**A comparison of crystals of space group R-3m that contain nitrogen by elastic constant C33, maximum zone-centre phonon frequency without LO shift and elastic constant C11**

For this report I calculated the elastic constant C33, maximum zone-centre phonon frequency without LO shift and elastic constant C11 of 14 crystals of space group R-3m that contain nitrogen with PET-OMat-S, using UPET 0.3.1, and the results are collected in the table.

| crystal | C33 (GPa) | max. phonon at Γ, no LO shift (cm⁻¹) | C11 (GPa) |
|---|---|---|---|
| ScAl2GaN4 | 502.52 | 735 | 455 |
| ZrTi4N5 | 434.11 | 571 | 448 |
| Ti3Mo2N5 | 407.26 | 551 | 435 |
| Zr2Hf2TiN5 | 401.25 | 536 | 420 |
| Sc4GaN5 | 400.65 | 652 | 388 |
| TiMoN2 | 374.55 | 525 | 435 |
| SrHfN2 | 321.61 | 589 | 312 |
| HfNb3N4 | 319.72 | 521 | 393 |
| Y6ScInN8 | 312.65 | 561 | 311 |
| Y3In2N5 | 292.39 | 558 | 294 |
| TiPtN2 | 260.76 | 436 | 284 |
| GeSnN2 | 247.18 | 502 | 247 |
| InBiN2 | 246.94 | 432 | 229 |
| VSnN2 | 217.62 | 533 | 318 |

At the top of the range for maximum zone-centre phonon frequency without LO shift is ScAl2GaN4 with 735 cm⁻¹, and at the bottom is InBiN2 with 432 cm⁻¹. Crystals with a higher elastic constant C33 mostly have a higher maximum zone-centre phonon frequency without LO shift as well, though this is a tendency and not a strict rule. An example that breaks the pattern is Ti3Mo2N5 compared with SrHfN2. Its elastic constant C33 (407.26 GPa) is higher than that of SrHfN2 (321.61 GPa), and still its maximum zone-centre phonon frequency without LO shift (551 cm⁻¹) is lower than the 589 cm⁻¹ of SrHfN2. I split the table into the 3 crystals that contain scandium and the rest. The first group has a mean maximum zone-centre phonon frequency without LO shift of 649 cm⁻¹, the second one of 523 cm⁻¹.